# Crystals that contain tin compared by Young's modulus and longitudinal speed of sound

Listed here are 8 crystals that contain tin with their Young's modulus and longitudinal speed of sound, all calculated at the MACE-MPA-0 level using MACE 0.3.16.

| crystal | Young's modulus (GPa) | longitudinal speed of sound (km/s) |
|---|---|---|
| HfSnS4 (I-4) | 11 | 1.82 |
| Sn4Se3S (Pm-3m) | 53 | 3.67 |
| BaSnTeO2 (P4/mmm) | 61 | 3.95 |
| La3Rh3Sn2Sb (Amm2) | 95 | 4.02 |
| Mg2Sn (antifluorite) | 56 | 4.52 |
| ZrTiSn2O6 (R3m) | 56 | 4.76 |
| Sc3SnB (Pm-3m) | 143 | 5.90 |
| SnSiO4 (P2_12_12) | 303 | 8.14 |

In most cases a crystal with a higher Young's modulus also has a higher longitudinal speed of sound. Compare La3Rh3Sn2Sb and ZrTiSn2O6: 95 GPa against 56 GPa for the Young's modulus, but 4.02 km/s against 4.76 km/s for the longitudinal speed of sound, so the longitudinal speed of sound of La3Rh3Sn2Sb is lower despite its higher Young's modulus.

The longitudinal speed of sound ranges from 1.82 km/s for HfSnS4 to 8.14 km/s for SnSiO4. The mean longitudinal speed of sound is 5.62 km/s for the 3 crystals that contain oxygen and 3.99 km/s for the others.